The table lists the mean nearest-neighbour distance and density of 18 crystals that contain tin, calculated with rev-vdW-DF2 in VASP 6.6.1.

```
crystal,structure,mean nearest-neighbour distance (Å),density (g/cm³)
SiSn2C,R3m,2.163,5.7
Zn2Cd3Sn3O8,P4mm,2.164,6.0
Sn6SeO5,Amm2,2.225,6.1
Sn4AsClF4,Cm,2.333,5.2
Si3Sn,Pm,2.408,3.5
GeSnS2,Pmc2_1,2.499,4.7
Cu2SnPbS5,P3m1,2.535,5.8
HfSnS4,C2/m,2.558,5.2
HfSnSe2S2,P2/m,2.620,5.9
Mo3Sn,Pm-3n,2.622,10.2
SnSeS,Pm,2.649,5.1
Sn3Se4S2,P-3m1,2.696,5.4
SnSe2,P6_3mc,2.746,5.8
SnSe,Cmc2_1,2.754,6.1
Sn4TeSe2S,Pm,2.763,5.8
CuSn2SbBr8,P4mm,2.778,4.6
Sn2TeSe3,P3m1,2.842,6.1
SnSe,I4/mmm,3.003,6.0
```

In this table, the density and the mean nearest-neighbour distance show no clear relation. SnSe (I4/mmm) has the largest mean nearest-neighbour distance in the table (3.003 Å). The smallest belongs to SiSn2C (2.163 Å). For Zn2Cd3Sn3O8 and Sn2TeSe3, the density is close, at 6.0 g/cm³ and 6.1 g/cm³. The mean nearest-neighbour distance, at 2.164 Å and 2.842 Å, is not.